### Computed outward shift of the neighbours, defect formation energy and maximum shift of a host atom for cadmium vacancies in crystals that contain sulfur

For 15 cadmium vacancies in crystals that contain sulfur, the table gives the outward shift of the neighbours, defect formation energy and maximum shift of a host atom. These are calculated values, obtained with r2SCAN in the unnamed plane-wave code.

| crystal | crystal structure | defect | mean outward shift of neighbours (Å) | defect formation energy (eV) | max. shift of a host atom (Å) |
|---|---|---|---|---|---|
| MgCd5S6 | P3m1 | Cd vacancy (site 5 of 5), cell of 47 atoms | -0.083 | 4.8 | 0.2 |
| Cd4SeS3 | Pmm2 | Cd vacancy (next to 4 S), cell of 31 atoms | -0.059 | 4.5 | 0.1 |
| ZnCd3S4 | P-43m | Cd vacancy, cell of 31 atoms | -0.102 | 4.5 | 0.1 |
| ZnCd6Se3S4 | R3m | Cd vacancy (site 4 of 6), cell of 41 atoms | -0.073 | 4.4 | 0.1 |
| Cd5HgSeS5 | P31m | Cd vacancy (next to 4 S), cell of 35 atoms | -0.060 | 4.4 | 0.1 |
| Cd3Hg2S5 | R3m | Cd vacancy (site 3 of 3), cell of 29 atoms | -0.111 | 4.2 | 0.2 |
| CdHgS2 | R3m | Cd vacancy, cell of 27 atoms | -0.121 | 4.2 | 0.2 |
| Cd6Se5S | R3 | Cd vacancy (site 4 of 4), cell of 23 atoms | -0.087 | 4.0 | 0.1 |
| Zn2Cd2HgS5 | R3m | Cd vacancy (site 2 of 2), cell of 29 atoms | -0.150 | 4.0 | 0.2 |
| Cd3Se2S | Cm | Cd vacancy (site 4 of 6), cell of 35 atoms | -0.142 | 4.0 | 0.2 |
| Cd6TeSe2S3 | Cm | Cd vacancy (site 6 of 6), cell of 35 atoms | -0.066 | 3.9 | 0.2 |
| MgZnCd2TeS3 | Pm | Cd vacancy (next to 3 S and 1 Te), cell of 31 atoms | -0.134 | 3.8 | 0.2 |
| Zn5Cd5Te8S2 | Cm | Cd vacancy (site 4 of 5), cell of 39 atoms | -0.213 | 2.5 | 0.3 |
| CdCu2SnS4 | I-42m | Cd vacancy, cell of 31 atoms | -0.151 | 2.3 | 0.2 |
| Zn4Cd2Te3S3 | Cm | Cd vacancy (next to 2 S and 2 Te), cell of 35 atoms | -0.372 | 2.1 | 1.0 |

The defect formation energy spans from 2.1 eV for the Cd vacancy in Zn4Cd2Te3S3 to 4.8 eV for the Cd vacancy in MgCd5S6. Crystals with a higher defect formation energy mostly have a larger outward shift of the neighbours as well, though the trend is not strict. The trend does not hold for the Cd vacancy in Cd3Hg2S5 and the Cd vacancy in Cd6TeSe2S3. With 4.2 eV against 3.9 eV, the Cd vacancy in Cd3Hg2S5 has the higher defect formation energy, and still its outward shift of the neighbours, at -0.111 Å, is smaller than that of the Cd vacancy in Cd6TeSe2S3, at -0.066 Å. Taking only the 4 crystals that contain tellurium, the mean defect formation energy is 3.1 eV. The remaining crystals average 4.1 eV. Defects are taken as neutral, and atoms removed or added are exchanged with the pure elements.